The table gives distance to the site's neighbours and maximum gap near the Fermi level of 9 arsenic-doped crystals. These are calculated values, obtained with PBE+D3(BJ) in VASP.

| crystal | crystal structure | defect | mean distance to neighbours (Å) | max. gap near the Fermi level (eV) |
|---|---|---|---|---|
| W2Se3S | P3m1 | As-doped, cell of 24 atoms | 2.53 | 0.52 |
| Mo2SeS3 | Pmn2_1 | As-doped, cell of 24 atoms | 2.53 | 0.51 |
| MoSeS | P-6m2 | As-doped, cell of 36 atoms | 2.54 | 0.26 |
| WMoSeS3 | P3m1 | As-doped, cell of 24 atoms | 2.54 | 0.65 |
| W2TeS3 | P3m1 | As-doped, cell of 24 atoms | 2.55 | 0.28 |
| Hf3Se2S4 | Cm | As-doped, cell of 27 atoms | 2.69 | 0.25 |
| HfSnSeS3 | P3m1 | As-doped, cell of 24 atoms | 2.73 | 0.24 |
| Sb2S3 | R-3m | As-doped, −0.5% biaxial strain in the (0001) plane, cell of 35 atoms | 2.84 | 0.28 |
| Sb4Te3Se3 | P1 | As-doped, cell of 30 atoms | 2.93 | 0.21 |

With 2.54 Å and 2.55 Å, As-doped WMoSeS3 and As-doped W2TeS3 match in distance to the site's neighbours. In maximum gap near the Fermi level they differ, at 0.65 eV and 0.28 eV. The trend is negative. Crystals whose distance to the site's neighbours is larger usually show a smaller maximum gap near the Fermi level. The trend fails for As-doped WMoSeS3 and As-doped Mo2SeS3. Of the two, As-doped WMoSeS3 has the larger distance to the site's neighbours, at 2.54 Å against 2.53 Å. Yet its maximum gap near the Fermi level of 0.65 eV is larger than the 0.51 eV of As-doped Mo2SeS3. Grouped by whether they contain molybdenum: mean distance to the site's neighbours is 2.54 Å for the 3 that do and 2.71 Å for those that do not.